**Data brief: maximum shift of a host atom, outward shift of the neighbours and defect formation energy of point defects in crystals that contain boron**

For each of 12 point defects in crystals that contain boron, the table gives the maximum shift of a host atom, outward shift of the neighbours and defect formation energy as calculated with PET-OMAD-S in UPET 0.3.1.

| crystal | crystal structure | defect | max. shift of a host atom (Å) | mean outward shift of neighbours (Å) | defect formation energy (eV) |
|---|---|---|---|---|---|
| Al8BC5 | R-3m | C-on-Al antisite (site 3 of 4), cell of 42 atoms | 0.417 | -0.25 | 3.04 |
| ScTaB4 | Pmmm | Sc-on-Ta antisite, cell of 24 atoms | 0.005 | 0.00 | -0.36 |
| ScRh3B | Pm-3m | Rh-on-Sc antisite, cell of 40 atoms | 0.068 | -0.07 | 5.20 |
| YB6 | Pm-3m | Y vacancy, cell of 27 atoms | 0.010 | -0.01 | 3.33 |
| Ta3V3B4 | P2/m | Ta vacancy (12-fold site), cell of 29 atoms | 0.088 | -0.01 | 3.04 |
| Mo3B2 | P4/mbm | Mo vacancy (6-fold site), cell of 29 atoms | 0.067 | -0.04 | 2.80 |
| CaRh2B2 | Fddd | Ca-on-Rh antisite, cell of 30 atoms | 0.714 | 0.30 | 4.08 |
| GaBAs2 | R3m | As-on-B antisite, cell of 28 atoms | 0.404 | 0.35 | 0.72 |
| OsB2 | Pmmn | Os vacancy, cell of 23 atoms | 0.090 | -0.06 | 2.40 |
| BaIr2B2 | I4/mmm | Ba vacancy, cell of 24 atoms | 0.206 | -0.01 | 2.53 |
| LiB2C4 | Cmmm | C-on-B antisite, cell of 28 atoms | 0.081 | -0.07 | -1.12 |
| AlMoB | Cmcm | Mo vacancy, cell of 29 atoms | 0.166 | -0.02 | 2.50 |

In this table the maximum shift of a host atom and the outward shift of the neighbours show no clear relation. The outward shift of the neighbours of the As-on-B antisite in GaBAs2 is the largest in the table, at 0.35 Å, and that of the C-on-Al antisite in Al8BC5 the smallest, at -0.25 Å.